# Computed substitution energy and maximum gap near the Fermi level for point defects in crystals that contain arsenic

The table lists the substitution energy and maximum gap near the Fermi level of 14 point defects in crystals that contain arsenic, calculated with PBEsol in VASP 6.6.1.

```
crystal        crystal structure                                                                defect  substitution energy (eV)  max. gap near the Fermi level (eV)
Al2AsP                       R3m                                            Ga-doped, cell of 28 atoms                     0.353                                1.27
AlAs                    wurtzite                                            Si-doped, cell of 48 atoms                     1.806                                1.30
AlGaIn4As2P4                C222                                             S-doped, cell of 24 atoms                    -0.086                                0.49
Al3Ga2InAs3P3                 Cm                                            Si-doped, cell of 36 atoms                     1.903                                1.20
GaAlAs2                     P3m1  Sn-doped, −0.8% biaxial strain in the (0001) plane, cell of 36 atoms                     1.656                                0.68
Al4BSbAs4                     Cm                                            Ge-doped, cell of 30 atoms                     1.073                                0.35
AlInAs2                     P3m1                                            Mg-doped, cell of 36 atoms                     0.314                                0.56
Ir2SbAsS2                   P2_1                                            Sn-doped, cell of 24 atoms                     0.889                                0.97
AlIn2As3                   I-4m2                                            Si-doped, cell of 30 atoms                     1.728                                0.30
LaZnAgAs2                   P3m1                                            Pb-doped, cell of 30 atoms                     1.672                                0.28
CdAs2O6                    P-31m                                            Mo-doped, cell of 27 atoms                    -1.519                                1.88
AlGa5As3P3                    Cm                                            Si-doped, cell of 36 atoms                     1.423                                0.88
Al3Sb2As                    P3m1                                            Sn-doped, cell of 24 atoms                     0.989                                0.41
Al4As3P                     Amm2                                            Sb-doped, cell of 32 atoms                     0.950                                1.10
```

Values of substitution energy range from -1.519 eV for Mo-doped CdAs2O6 to 1.903 eV for Si-doped Al3Ga2InAs3P3. Within these crystals, the substitution energy gives little guide to the maximum gap near the Fermi level. All defects are treated as neutral. Their energies are given for exchange of atoms with the pure elements.